# Table: outward shift of the neighbours, maximum shift of a host atom, gap between filled and empty levels and defect formation energy for point defects in crystals that contain zirconium

The table below lists the outward shift of the neighbours, maximum shift of a host atom, gap between filled and empty levels and defect formation energy of 13 point defects in crystals that contain zirconium, which I calculated with PBE+D3(BJ) in the unnamed plane-wave code.

<table>
<tr><th>crystal</th><th>crystal structure</th><th>defect</th><th>mean outward shift of neighbours (Å)</th><th>max. shift of a host atom (Å)</th><th>gap between filled and empty levels (eV)</th><th>defect formation energy (eV)</th></tr>
<tr><td>ZrHfBr8</td><td>P2</td><td>Br vacancy (site 2 of 4), cell of 29 atoms</td><td>0.7</td><td>0.683</td><td>0.59</td><td>2.93</td></tr>
<tr><td>ZrPCl</td><td>P3m1</td><td>Cl vacancy, +2.4% biaxial strain in the (0001) plane, cell of 26 atoms</td><td>0.1</td><td>0.168</td><td>0.00</td><td>3.94</td></tr>
<tr><td>ZrTiSe2S2</td><td>P3m1</td><td>Zr vacancy, cell of 23 atoms</td><td>0.1</td><td>1.020</td><td>0.17</td><td>6.45</td></tr>
<tr><td>ZrTiS4</td><td>P-3m1</td><td>Zr-on-Ti antisite, cell of 24 atoms</td><td>0.1</td><td>0.093</td><td>0.08</td><td>-0.84</td></tr>
<tr><td>Zr2SeS3</td><td>P3m1</td><td>Se-on-S antisite (site 3 of 3), cell of 54 atoms</td><td>0.0</td><td>0.034</td><td>0.34</td><td>0.55</td></tr>
<tr><td>ZrSe2</td><td>CdI2 type</td><td>Zr vacancy, cell of 23 atoms</td><td>0.0</td><td>0.539</td><td>0.00</td><td>6.66</td></tr>
<tr><td>ZrHf3Se3S5</td><td>Cm</td><td>Zr-on-Hf antisite (next to 5 S and 1 Se), cell of 24 atoms</td><td>0.0</td><td>0.019</td><td>0.38</td><td>0.02</td></tr>
<tr><td>Zr3HfSe7S</td><td>P3m1</td><td>Hf-on-Zr antisite (site 1 of 3), cell of 36 atoms</td><td>0.0</td><td>0.024</td><td>0.16</td><td>0.02</td></tr>
<tr><td>ZrSeS</td><td>P3m1</td><td>S-on-Se antisite (site 2 of 3), cell of 36 atoms</td><td>0.0</td><td>0.028</td><td>0.06</td><td>-0.49</td></tr>
<tr><td>ZrHf2S6</td><td>C2/m</td><td>Hf vacancy, cell of 26 atoms</td><td>0.0</td><td>0.899</td><td>0.97</td><td>7.17</td></tr>
<tr><td>Zr3Se4S2</td><td>P-3m1</td><td>Se-on-Zr antisite (next to 6 Se), cell of 36 atoms</td><td>0.0</td><td>0.037</td><td>0.28</td><td>4.85</td></tr>
<tr><td>Zr2TiSnN4Cl4</td><td>Fmm2</td><td>Ti-on-Zr antisite, cell of 36 atoms</td><td>-0.1</td><td>0.188</td><td>1.31</td><td>0.77</td></tr>
<tr><td>Zr2Sn2Se5S3</td><td>Cm</td><td>Zr vacancy (next to 2 S and 4 Se), cell of 23 atoms</td><td>-0.2</td><td>1.263</td><td>0.66</td><td>6.68</td></tr>
</table>

If we sort the table by maximum shift of a host atom, the Zr-on-Hf antisite in ZrHf3Se3S5 comes at one end with 0.019 Å and the Zr vacancy in Zr2Sn2Se5S3 at the other with 1.263 Å. On the whole, crystals with a higher defect formation energy also have a larger maximum shift of a host atom, though the rule is not strict.

Compare the Se-on-Zr antisite in Zr3Se4S2 and the Ti-on-Zr antisite in Zr2TiSnN4Cl4. The defect formation energy is 4.85 eV for the Se-on-Zr antisite in Zr3Se4S2 and 0.77 eV for the Ti-on-Zr antisite in Zr2TiSnN4Cl4, the maximum shift of a host atom 0.037 Å and 0.188 Å. Here the crystal with the higher defect formation energy has the smaller maximum shift of a host atom, contrary to the trend. For the Zr vacancy in ZrSe2 and the Zr vacancy in Zr2Sn2Se5S3 the defect formation energy is nearly the same, 6.66 eV and 6.68 eV, whereas the maximum shift of a host atom is clearly different, 0.539 Å and 1.263 Å. All defects here carry no charge. Their energies assume that atoms are exchanged with the pure elements.